### Band gap and surface energy of films that contain cadmium

Listed here are 15 films that contain cadmium with their band gap and surface energy, as calculated with LDA in Quantum ESPRESSO.

```
crystal             crystal structure    film  band gap (eV)  surface energy (J/m²)
Mg2CdHg2Te3S2(010)                 Cm   4.4 Å            2.0                  0.326
CdSb(010)                        Pbca  12.2 Å            0.3                  0.459
Cd2SeS(100)                    Pmn2_1   8.3 Å            1.6                  0.426
CdSnO3(0001)                      R-3   9.9 Å            1.7                  0.737
CdHgAsI(11-20)                    R3m   6.7 Å            1.5                  0.225
Cd3Te2Se(11-20)                  P3m1   8.9 Å            1.3                  0.334
MgZn3CdS5(11-20)                  R3m   5.8 Å            2.4                  0.620
ZnCdSe2(11-20)                    R3m   4.1 Å            2.0                  0.378
CdTe(110)                 zinc blende   6.8 Å            1.4                  0.370
LiCd(311)                       Fd-3m   7.8 Å            0.0                  0.946
MgCdTe2(11-20)                   P3m1   6.8 Å            2.1                  0.377
CdNiO2(11-20)                    P3m1   6.5 Å            0.0                  0.677
ZnCd2Hg3Te6(010)                   Cm  20.2 Å            0.5                  0.274
MnCdTe2(11-20)                  P-3m1   4.1 Å            0.2                  0.254
CdSe(10-10)                  wurtzite  11.1 Å            1.0                  0.384
```

The surface energy ranges from 0.225 J/m² for CdHgAsI(11-20) to 0.946 J/m² for LiCd(311). Between band gap and surface energy there is no evident link in these data. A mean surface energy of 0.275 J/m² for the 3 crystals that contain mercury stands against a mean of 0.497 J/m² for all others.